The formation energies of crystals that contain tantalum from calculation

The calculations used PBE as implemented in VASP. They were carried out for 10 crystals that contain tantalum. The table gives the resulting formation energies. Mean atomic masses come from the formulas alone. No calculation was needed for them.

```
crystal	formation energy (eV/atom)	mean atomic mass (u)
SrTa2PbO6 (Fm-3m)	-2.460	75.27
Ta2CrFe3 (Cmcm)	-0.189	96.91
K2TaSbO6 (Fm-3m)	-2.112	47.69
Ta6SnSb (Pm-3)	-0.063	165.77
TaAl12 (Im-3)	-0.062	38.83
Ta4AsBr (P4mm)	-0.196	146.44
TaAl4Co15 (P4/mmm)	-0.198	58.64
Ta5NbS4O4 (Pm)	-1.358	84.99
Hf6TaC7 (R-3m)	-0.975	95.43
TiTaV2C4 (P2/c)	-0.637	47.34
```

Sorted by formation energy, the table starts with SrTa2PbO6 at -2.460 eV/atom. It ends with TaAl12 at -0.062 eV/atom. No clear tendency links the mean atomic mass to the formation energy here.